# Computed volume per atom and density of crystals that contain platinum

We calculated the volume per atom and density of 7 crystals that contain platinum with CHGNet 0.3.0 in the chgnet package. The table reports the results. No calculation enters the mean atomic mass. It is derived from the formula of each crystal.

\begin{tabular}{lrrrr}
\hline
crystal & structure & volume per atom (Å³) & mean atomic mass (u) & density (g/cm³) \\
\hline
CoPt & P4/mmm & 13.391 & 127.01 & 15.7 \\
PtRu3 & Cu3Au type & 14.430 & 124.57 & 14.3 \\
MnFe2Pd4Pt5 & Pmm2 & 14.894 & 130.64 & 14.6 \\
AgPt & R-3m & 16.547 & 151.48 & 15.2 \\
LiPt2 & cubic Laves & 17.235 & 132.37 & 12.8 \\
ScPt & CsCl type & 18.050 & 120.02 & 11.0 \\
PtTe & NiAs type & 22.330 & 161.34 & 12.0 \\
\hline
\end{tabular}

Of all crystals in the table, PtTe has the largest volume per atom, at 22.330 Å³. The smallest volume per atom belongs to CoPt, at 13.391 Å³. On the whole, the crystals with the larger volume per atom are those with the lower density. AgPt and PtRu3 form an exception. The volume per atom of AgPt (16.547 Å³) is larger than that of PtRu3 (14.430 Å³). Even so, the density of AgPt (15.2 g/cm³) is higher than that of PtRu3 (14.3 g/cm³). The atoms in AgPt occupy more room than those in PtRu3. They are also heavier, with a mean mass of 151.48 u against 124.57 u. The mass difference is the larger effect, and it makes AgPt the denser crystal.